The table below lists the mean nearest-neighbour distance and density of 12 crystals of space group Imm2, calculated with PET-OMAD-S in UPET 0.3.1. The mean atomic mass column is derived from the formula of each crystal, not calculated.

```
crystal,mean nearest-neighbour distance (Å),mean atomic mass (u),density (g/cm³)
Ta2NbN3,2.2078,82.8,12.91
AlCuPt,2.6049,95.2,11.83
SbAsTe2Se,2.8404,106.2,6.54
GeSb2Te2Se2,2.7139,104.2,6.08
GaIn2Sb3,2.7081,110.8,5.67
ZnCd2Te2S,2.5980,96.2,5.57
Ga2InSb2P,2.4863,88.1,5.38
Al2Ga3Sb5,2.6490,87.2,5.03
Ga2BAs2P,2.1751,55.2,5.00
GaIn4P5,2.4706,68.4,4.68
Al3GaInAs5,2.4787,64.0,4.45
SiGeC14,1.5907,16.8,3.99
```

Reading down the density column, the highest value is that of Ta2NbN3, 12.91 g/cm³, and the lowest value is that of SiGeC14, 3.99 g/cm³. A higher mean atomic mass mostly goes with a higher density in this table. Compare GaIn2Sb3 and Ta2NbN3: the mean atomic mass is 110.8 u for GaIn2Sb3 and 82.8 u for Ta2NbN3, so GaIn2Sb3 has the higher mean atomic mass. Its density, however, is lower: 5.67 g/cm³ against 12.91 g/cm³. Density equals the mean atomic mass divided by the volume per atom. For GaIn2Sb3 the volume per atom is 32.5 Å³, for Ta2NbN3 it is 10.6 Å³. The larger volume of GaIn2Sb3 more than offsets its heavier atoms, which makes GaIn2Sb3 the less dense crystal. Split the table into the 6 crystals that contain gallium and the rest. The mean density is 5.04 g/cm³ for the first group and 7.82 g/cm³ for the second.